Calculated Fermi velocity and degree of spin polarisation near the Fermi level of crystals of four elements

The following table gathers calculated Fermi velocity and degree of spin polarisation near the Fermi level for 15 crystals of four elements. The calculations were performed in SIESTA at the PBEsol level. The mean atomic mass requires no calculation, being determined by the composition.

```
crystal	structure	mean atomic mass (u)	mean Fermi velocity (×10⁵ m/s)	degree of spin polarisation (%)
FeNiPdPt	Pmmm	104	3.139	56.5
MnCoPtRu	P4mm	103	2.684	6.2
AlCoNiCu	F-43m	52	2.264	55.0
VAuSeO	Pmm2	86	3.289	34.4
VSnPbC	P3m1	97	2.593	39.8
KVSeO	Pmm2	46	2.430	97.3
CoNiPtRu	Pmm2	103	2.673	9.0
VCrCN	P4/mmm	32	2.983	26.8
TiCrSiN	R3m	35	2.162	2.6
NaVSeO	Pmm2	42	2.564	100.0
AlCoNiPt	Pmm2	85	2.307	56.5
GaCoNiCu	F-43m	63	2.319	56.5
TiCrCN	P4/mmm	31	3.047	39.6
BeCoNiGe	F-43m	50	3.650	17.9
AlCoAgPt	F-43m	97	3.119	48.0
```

The mean atomic mass does not appear to follow the Fermi velocity in any consistent way here. The extremes of Fermi velocity are found in BeCoNiGe (3.650 ×10⁵ m/s) and TiCrSiN (2.162 ×10⁵ m/s). Although the Fermi velocity of VSnPbC, 2.593 ×10⁵ m/s, is close to that of NaVSeO, 2.564 ×10⁵ m/s, their mean atomic masses differ markedly, at 97 u and 42 u.